We calculated the volume per atom and lattice parameter c of 11 crystals of the WC type. The method was r2SCAN+rVV10. The program was VASP. The results are collected in the table below.

| crystal | volume per atom (Å³) | c (Å) |
|---|---|---|
| HfSe | 19.10 | 3.60 |
| TiNb | 17.73 | 4.85 |
| TiSe | 17.01 | 3.38 |
| TaCo | 14.50 | 4.14 |
| AlCo | 11.95 | 3.79 |
| BP | 10.33 | 2.61 |
| WN | 10.13 | 2.89 |
| MoN | 10.07 | 2.84 |
| TiO | 9.60 | 2.82 |
| VN | 8.48 | 2.64 |
| BN | 5.86 | 2.22 |

Let us start with the volume per atom. HfSe has the largest volume per atom in the table, at 19.10 Å³. BN has the smallest, at 5.86 Å³. A pattern appears when we sort by volume per atom. As the volume per atom becomes larger, the lattice parameter c mostly becomes larger. Some crystals may break the pattern. Here is one exception. The volume per atom of HfSe is 19.10 Å³, and that of TaCo is 14.50 Å³. So HfSe has the larger volume per atom. But the lattice parameter c of HfSe is smaller: 3.60 Å, compared with 4.14 Å for TaCo. Let us compare averages. The 4 crystals that contain nitrogen have a mean volume per atom of 8.63 Å³. The rest have a mean volume per atom of 14.32 Å³.